Calculated maximum atomic spin moment and maximum atomic orbital moment of crystals of three elements

The data cover 9 crystals of three elements. Their maximum atomic spin moment and maximum atomic orbital moment were computed in VASP at the PBEsol+SOC level. The crystal structures had been relaxed with PBEsol before these calculations.

<table>
<tr><th>crystal</th><th>structure</th><th>max. spin moment of an atom (μB)</th><th>max. orbital moment of an atom (μB)</th></tr>
<tr><td>Nd2MnO4</td><td>I4/mmm</td><td>3.00</td><td>2.27</td></tr>
<tr><td>SmAuO3</td><td>cubic perovskite</td><td>5.30</td><td>1.97</td></tr>
<tr><td>FeNiSb</td><td>P-62m</td><td>2.14</td><td>0.09</td></tr>
<tr><td>KGdTe2</td><td>R-3m</td><td>6.72</td><td>0.08</td></tr>
<tr><td>SrNiO2</td><td>P4/mmm</td><td>0.42</td><td>0.06</td></tr>
<tr><td>CrSbO3</td><td>R3c</td><td>2.63</td><td>0.03</td></tr>
<tr><td>MnCo2Ge</td><td>Heusler</td><td>2.99</td><td>0.03</td></tr>
<tr><td>MgVSe2</td><td>C2/m</td><td>2.41</td><td>0.02</td></tr>
<tr><td>GdScO3</td><td>Pnma</td><td>6.74</td><td>0.02</td></tr>
</table>

These data show no clear dependence of the maximum atomic spin moment on the maximum atomic orbital moment. The largest value of the maximum atomic spin moment is 6.74 μB, for GdScO3. The smallest is 0.42 μB, for SrNiO2.